For 6 crystals of space group Amm2 I computed the band gap and effective hole mass with r2SCAN in the unnamed plane-wave code. The table gives the results. The crystal structures had been relaxed with PBE before these calculations.

```
crystal,band gap (eV),hole mass (mₑ)
SrPbBi4O8,1.269,1.02
K5LiS6,1.665,2.19
RbK5S6,1.771,2.13
SrY4PbO8,3.401,1.90
YTaPb2O6,3.233,0.77
SrSc4PbO8,2.837,1.75
```

The band gap ranges from 1.269 eV for SrPbBi4O8 to 3.401 eV for SrY4PbO8. In this table I see no clear relation between the effective hole mass and the band gap.